## Calculated elastic constant C12, Poisson's ratio and Debye temperature of crystals that contain nickel

I calculated the elastic constant C12, Poisson's ratio and Debye temperature of 12 crystals that contain nickel with PBEsol, using VASP, and put the results in the table below.

```
crystal              C12 (GPa)  Poisson's ratio  elastic Debye temperature (K)
NiP2 (Pa-3)               60.7            0.242                         630.13
NaNi2 (cubic Laves)       63.9            0.258                         433.62
NiRu3 (P-6m2)            196.7            0.276                         525.12
CoNiRu (P3m1)            190.2            0.290                         507.22
TiNi2 (cubic Laves)      149.9            0.293                         518.54
Ni4Re (I4/m)             194.2            0.300                         472.35
Ni3Pd (Cu3Au type)       176.8            0.307                         453.43
CoNiPd (P3m1)            154.4            0.307                         442.23
InNi2Cu (I4/mmm)         124.2            0.337                         357.79
NiSi2 (fluorite)         138.3            0.351                         465.35
HfNi2Sn (Heusler)        152.4            0.355                         297.56
Cd3Ni (Cu3Au type)        88.0            0.359                         232.86
```

As a rough trend, the entries with a higher Debye temperature have a lower Poisson's ratio. One case that doesn't fit is Ni4Re compared with NaNi2. The Debye temperature of Ni4Re is 472.35 K and that of NaNi2 is 433.62 K, but the Poisson's ratio of Ni4Re (0.300) is higher than the 0.258 of NaNi2. Cd3Ni has the highest Poisson's ratio in the table at 0.359, and NiP2 has the lowest Poisson's ratio at 0.242.